Using SIESTA with vdW-DF2, the density of states near the Fermi level, maximum atomic spin moment and degree of spin polarisation near the Fermi level were calculated for 7 crystals of space group I4/mmm, and the table below gives the values. All calculations start from structures relaxed earlier with PBE. The mean atomic mass follows from the chemical formula alone and is not a result of the calculations.

\begin{tabular}{lrrrr}
\hline
crystal & mean atomic mass (u) & DOS within 0.2 eV of the Fermi level (states/eV per atom) & max. spin moment of an atom (μB) & degree of spin polarisation (\%) \\
\hline
CaMn2Ge2 & 59 & 0.53 & 2.423 & 32.5 \\
CaMn2Pb2 & 113 & 0.82 & 3.857 & 36.6 \\
La2NiO4 & 57 & 0.29 & 0.872 & 48.9 \\
CaMn2Ga2 & 58 & 0.83 & 3.024 & 54.4 \\
La2CrO4 & 56 & 0.39 & 2.273 & 59.2 \\
La2CoO4 & 57 & 0.37 & 1.491 & 66.2 \\
Fe4Pd & 66 & 0.91 & 2.834 & 71.2 \\
\hline
\end{tabular}

The maximum atomic spin moment spans from 0.872 μB for La2NiO4 up to 3.857 μB for CaMn2Pb2. On the whole, a larger maximum atomic spin moment goes with a higher density of states near the Fermi level in this table. Against this trend, CaMn2Pb2 has a larger maximum atomic spin moment than Fe4Pd (3.857 μB and 2.834 μB), but a density of states near the Fermi level that is lower, 0.82 states/eV per atom as opposed to 0.91 states/eV per atom. A mean maximum atomic spin moment of 1.545 μB is found for the 3 crystals that contain lanthanum, compared with 3.034 μB for the others.